**Crystals that contain nitrogen and their band gaps**

The table holds 9 crystals that contain nitrogen. It lists their band gaps. VASP 6.6.1 was used to compute these with N12. All structures had been relaxed with r2SCAN before this step. Unlike the other values, the mean atomic mass is not computed. It comes from the formula alone.

```
crystal            mean atomic mass (u)  band gap (eV)
Mg3ZnW4N8 (C2/m)                     62            0.7
MgZn3W4N8 (C2/m)                     67            0.4
MgWN2 (P6_3/mmc)                     59            1.1
MgZnW2N4 (Imm2)                      64            0.5
Y2C3N6 (C2/m)                        27            2.5
ZnWN2 (P6_3/mmc)                     69            0.3
Ti2N (rutile)                        37            0.0
MgGa2SiN4 (I-42m)                    31            3.0
Ta2N (P-31m)                        125            0.0
```

Crystals with a larger band gap mostly have a lower mean atomic mass. This is a tendency, not a strict rule. MgZnW2N4 and Ti2N go against this tendency. MgZnW2N4 has the larger band gap, 0.5 eV against 0.0 eV. Yet its mean atomic mass is higher, 64 u against 37 u.